## Table of crystals that contain nitrogen with volume per atom, minimum direct gap and formation energy

For 19 crystals that contain nitrogen I ran PBE calculations in CP2K. The table gives the resulting volume per atom, minimum direct gap and formation energy.

| crystal | structure | volume per atom (Å³) | minimum direct gap (eV) | formation energy (eV/atom) |
|---|---|---|---|---|
| Hf3Ge3N8 | C2 | 12.733 | 1.777 | −0.753 |
| Al2GaN3 | I-4m2 | 11.038 | 3.112 | −1.119 |
| Y2AlGaN4 | Pm | 14.895 | 1.437 | −1.089 |
| Y2Al3N5 | Immm | 11.385 | 1.352 | −1.148 |
| RbCaScN2 | P-4m2 | 24.431 | 1.192 | −0.602 |
| Y3GaN4 | P-43m | 16.718 | 0.394 | −1.103 |
| TiCdSbN | P3m1 | 23.634 | 0.804 | −0.083 |
| Ge2SiN4 | R3m | 9.737 | 1.810 | −0.212 |
| GaInBN3 | P3m1 | 11.283 | 0.676 | −0.023 |
| Hf2GeN4 | P2_1/m | 14.834 | 1.549 | −1.100 |
| AlGaBN3 | P3m1 | 9.517 | 3.218 | −0.727 |
| Sc2GaN3 | I4/mmm | 11.058 | 0.528 | −1.296 |
| Y3InN4 | P4/mmm | 14.470 | 0.513 | −1.260 |
| HfTiW2N4O4 | Cm | 13.357 | 1.478 | −1.716 |
| ScAl2N3 | I-4m2 | 11.895 | 2.454 | −1.439 |
| Si2GePbN4O2 | P1 | 14.461 | 1.665 | −0.735 |
| Ge3Sn3N8 | Imm2 | 12.269 | 0.295 | 0.282 |
| LaIn2N3 | P-3m1 | 15.021 | 0.684 | −0.201 |
| Al5GaP5N | Cm | 18.936 | 0.897 | −0.612 |

The minimum direct gap and the formation energy show no clear connection here.

Whether each of these crystals can be made is open. Calculations of this kind do not answer it, and some crystals are purely theoretical.